Calculations with r2SCAN in GPAW yield the minimum direct gaps of the 10 crystals that contain zirconium in the table. The calculations start from structures relaxed earlier with PBEsol. No calculation is needed for the mean atomic mass, which follows from the formula.

| crystal | structure | minimum direct gap (eV) | mean atomic mass (u) |
|---|---|---|---|
| ZrSiO4 | F-43m | 5.465 | 30.55 |
| ZrGeO4 | I-4m2 | 3.927 | 37.98 |
| Sr2ZrTiO6 | P4/mmm | 2.988 | 41.03 |
| ZrHfSiGeO8 | I-4 | 5.145 | 41.54 |
| ZrHfSiO6 | P2 | 5.353 | 43.75 |
| BaZrGa2O6 | R32 | 3.183 | 46.40 |
| ZrHfO4 | P-4m2 | 4.946 | 55.62 |
| ZrSe2 | P4_2/nmc | 0.836 | 83.06 |
| ZrHfSe4 | I-4m2 | 0.384 | 97.60 |
| Zr2AuRhSn2 | R3m | 1.333 | 119.96 |

A higher mean atomic mass mostly goes with a smaller minimum direct gap. An exception is ZrHfSiO6: its mean atomic mass is higher than that of ZrGeO4 (43.75 u against 37.98 u), yet its minimum direct gap is larger (5.353 eV against 3.927 eV). Nearly equal in mean atomic mass (41.03 u and 41.54 u), Sr2ZrTiO6 and ZrHfSiGeO8 differ clearly in minimum direct gap (2.988 eV and 5.145 eV). Of the crystals listed, ZrSiO4 has the largest minimum direct gap, at 5.465 eV, and ZrHfSe4 the smallest minimum direct gap, at 0.384 eV.